LDA calculations in SIESTA 5.4.2 give the minimum direct gap and effective hole mass of the 16 crystals that contain sulfur listed here.

| crystal | structure | minimum direct gap (eV) | hole mass (mₑ) |
|---|---|---|---|
| CuAu2PS4 | I-4 | 0.628 | 0.67 |
| CdHgS2 | P-4m2 | 0.337 | 0.12 |
| Al3Se2S | Cm | 1.451 | 0.44 |
| GaInS2 | P6_3mc | 0.959 | 0.26 |
| CdPbS2 | P-4m2 | 1.303 | 0.72 |
| WS2 | R3m | 2.008 | 0.59 |
| GaSbS3 | C2/m | 1.465 | 0.56 |
| MgPbS2 | R-3m | 1.356 | 0.30 |
| Ge3SnSe3S | Pm | 0.735 | 0.29 |
| HfSeS | P3m1 | 1.405 | 0.26 |
| MgCu2SiS4 | I-42m | 1.902 | 0.59 |
| GaInS2 | R3m | 0.899 | 0.25 |
| MgPb5Se2S4 | Amm2 | 0.788 | 0.24 |
| Cd5Se4S | R3m | 0.586 | 0.17 |
| ZnHgS2 | P6_3mc | 0.478 | 0.19 |
| Ga2In6Se5S3 | Pm | 0.473 | 0.15 |

The effective hole mass mostly rises with the minimum direct gap: a larger minimum direct gap tends to mean a larger effective hole mass. Exceptions exist. For HfSeS, the minimum direct gap is 1.405 eV and the effective hole mass 0.26 mₑ, for CuAu2PS4 they are 0.628 eV and 0.67 mₑ, so the minimum direct gap of HfSeS is larger while its effective hole mass is smaller. GaSbS3 and CdPbS2 also run against the tendency, since the minimum direct gap is larger for GaSbS3 (1.465 eV against 1.303 eV) but the effective hole mass of GaSbS3 (0.56 mₑ) is smaller than that of CdPbS2 (0.72 mₑ).